### Computed effective hole mass, effective electron mass and band gap of selected crystals that contain zinc

The following entries cover 7 crystals that contain zinc. Their effective hole mass, effective electron mass and band gap are calculated values, obtained with rev-vdW-DF2 in CP2K 2026.2. The geometries were taken from an earlier relaxation with PBE. Mean atomic masses are derived from the formulae, not from the calculations.

| crystal | hole mass (mₑ) | electron mass (mₑ) | mean atomic mass (u) | band gap (eV) |
|---|---|---|---|---|
| Y3ZnTlAsP3 (R3m) | 0.8 | 0.7 | 78 | 0.92 |
| Y3ZnTlAs3P (R3m) | 0.8 | 0.7 | 88 | 0.92 |
| Y3ZnTlAs4 (P-43m) | 0.8 | 0.7 | 93 | 0.93 |
| ZnSiN2 (Pna2_1) | 1.2 | 0.3 | 30 | 3.16 |
| ZnGeN2 (Pna2_1) | 0.4 | 0.2 | 42 | 1.70 |
| Zn4TeSe3 (P-43m) | 0.2 | 0.1 | 78 | 0.80 |
| Zn4Te3Se (P-43m) | 0.2 | 0.1 | 90 | 0.80 |

On the whole, the band gap is larger where the effective hole mass is larger. Compared with ZnGeN2, Y3ZnTlAsP3 has the larger effective hole mass (0.8 mₑ against 0.4 mₑ) and yet the smaller band gap (0.92 eV against 1.70 eV).